## Computed values: formation energy and density of crystals of two elements

Below you will find 7 crystals of two elements. Their formation energy and density were calculated with LDA, and GPAW 26.7.0 was the program used. Unlike the other columns, the mean atomic mass comes from the formula alone, not from the calculations.

\begin{tabular}{lrrrr}
\hline
crystal & structure & formation energy (eV/atom) & mean atomic mass (u) & density (g/cm³) \\
\hline
Ga2O3 & R3m & -2.08 & 37.49 & 6.04 \\
SiGe & I-4m2 & 0.24 & 50.36 & 5.10 \\
RuS2 & Pa-3 & -0.86 & 55.06 & 6.44 \\
K2Se3 & Cmc2\_1 & -0.83 & 63.02 & 3.87 \\
NbMo2 & P4/mmm & -0.11 & 94.94 & 10.11 \\
AgAu & WC type & -0.03 & 152.42 & 15.36 \\
LuTl3 & Cu3Au type & -0.25 & 197.03 & 13.73 \\
\hline
\end{tabular}

Next, compare density and mean atomic mass. In this table, a higher density usually goes along with a higher mean atomic mass. Exceptions do occur, such as Ga2O3 compared with K2Se3. With 6.04 g/cm³ against 3.87 g/cm³, Ga2O3 has the higher density, but its mean atomic mass (37.49 u) is lower than that of K2Se3 (63.02 u). Although the atoms of K2Se3 are heavier than those of Ga2O3, they take up more room (27.021 Å³ against 10.301 Å³ per atom). Density is mean atomic mass over volume per atom, and here the larger volume outweighs the larger mass, so K2Se3 is less dense. The highest density belongs to AgAu, at 15.36 g/cm³. At the other end sits K2Se3, whose density of 3.87 g/cm³ is the lowest in the table.